This table covers 10 chlorine-doped crystals that contain sulfur. The change in volume per atom, distance to the site's neighbours and substitution energy shown for each were computed with PBEsol, and the runs were done in VASP 6.6.1.

```
crystal,crystal structure,defect,change in volume (%),mean distance to neighbours (Å),substitution energy (eV)
Sn2TeS3,R-3m,"Cl-doped, cell of 24 atoms",-1.67,2.809,-1.19
ZnS,zinc blende,"Cl-doped, cell of 32 atoms",2.49,2.542,1.74
NaInS2,R-3m,"Cl-doped, cell of 28 atoms",1.24,2.865,-0.04
MoCS,Cmc2_1,"Cl-doped, cell of 36 atoms",0.75,2.169,2.31
MgZnSeS,P3m1,"Cl-doped, cell of 36 atoms",1.21,2.597,1.16
RuS2,Pa-3,"Cl-doped, cell of 24 atoms",0.81,2.420,1.30
CuAgS,Pnma,"Cl-doped, cell of 24 atoms",2.12,2.688,0.60
MgZnS2,P-4m2,"Cl-doped, +1.5% biaxial strain in the (001) plane, cell of 32 atoms",1.44,2.625,1.36
Zr2CS,P6_3/mmc,"Cl-doped, cell of 32 atoms",2.24,2.505,2.16
Al2CdS4,spinel,"Cl-doped, cell of 28 atoms",1.03,2.709,1.04
```

On the whole, a higher substitution energy goes with a smaller distance to the site's neighbours, but not in every case. The trend does not hold for Cl-doped ZnS and Cl-doped RuS2. With 1.74 eV against 1.30 eV, Cl-doped ZnS has the higher substitution energy, and still its distance to the site's neighbours, at 2.542 Å, is larger than that of Cl-doped RuS2, at 2.420 Å. Of all the crystals listed, Cl-doped MoCS has the highest substitution energy (2.31 eV) and Cl-doped Sn2TeS3 the lowest (-1.19 eV). For the defect energies, the defects are neutral and atoms are exchanged with the pure elements.